## The volume per atom and density of crystals of two elements

For 9 crystals of two elements, the following table gives the volume per atom and density. All values were calculated with LDA, using VASP 6.6.1.

```
crystal   structure  volume per atom (Å³)  density (g/cm³)
MgTe       wurtzite                 32.27              3.9
SrMg2      P6_3/mmc                 29.84              2.5
Y3Mg          P-6m2                 28.07              4.3
MgS        wurtzite                 21.76              2.2
ZrSn2          Fddd                 21.66              8.4
BeTe           Imm2                 21.54              5.3
Pt3Sn    Cu3Au type                 15.76             18.5
GeF2      CdI2 type                 13.46              4.5
LuC2           Immm                 12.70              8.7
```

The volume per atom ranges from 12.70 Å³ for LuC2 to 32.27 Å³ for MgTe. There is a tendency for density and volume per atom to run in opposite directions: a higher density generally comes with a smaller volume per atom. An exception is MgTe: its density is higher than that of MgS (3.9 g/cm³ against 2.2 g/cm³), yet its volume per atom is larger (32.27 Å³ against 21.76 Å³). Density is the mean atomic mass divided by the volume per atom. For MgTe the volume per atom is larger than for MgS, but the mean atomic mass is 75.95 u against 28.18 u, and this heavier mass is why MgTe ends up denser. ZrSn2 and GeF2 also run against the tendency. Although the density of ZrSn2 is higher (8.4 g/cm³, compared with 4.5 g/cm³ for GeF2), its volume per atom is larger, at 21.66 Å³ as opposed to 13.46 Å³. Why is ZrSn2 denser than GeF2 when its volume per atom is larger? Its atoms are heavier on average, 109.55 u compared with 36.88 u, and since density is mean atomic mass over volume per atom, that accounts for the difference.